Calculated values of density of states near the Fermi level and Fermi velocity for crystals of space group I4/mmm

The following table collects the calculated density of states near the Fermi level and Fermi velocity of 9 crystals of space group I4/mmm. The calculations were carried out in FLEUR at the LDA level. The structures used here are those obtained earlier by relaxation with PBE. The mean atomic mass is determined by the formula alone and requires no calculation.

```
crystal  DOS within 0.2 eV of the Fermi level (states/eV per atom)  mean atomic mass (u)  mean Fermi velocity (×10⁵ m/s)
WGe2                                                           0.3                109.70                            4.62
AgAs2                                                          0.3                 85.90                           10.12
TaPd3                                                          0.4                125.05                            5.12
Hf2Au                                                          0.4                184.65                            4.79
Cu2Ru                                                          0.8                 76.05                            4.26
CoCu2                                                          0.9                 62.01                            3.31
Cu2Rh                                                          1.1                 76.67                            3.10
Co                                                             1.5                 58.93                            3.04
Ni3Pd                                                          1.8                 70.62                            2.36
```

- The Fermi velocity ranges from 2.36 ×10⁵ m/s for Ni3Pd to 10.12 ×10⁵ m/s for AgAs2.
- The Fermi velocity and the density of states near the Fermi level tend to move in opposite directions across the table.
- An exception is TaPd3 compared with WGe2. Although TaPd3 has the higher Fermi velocity, 5.12 ×10⁵ m/s against 4.62 ×10⁵ m/s, its density of states near the Fermi level of 0.4 states/eV per atom is higher than the 0.3 states/eV per atom of WGe2.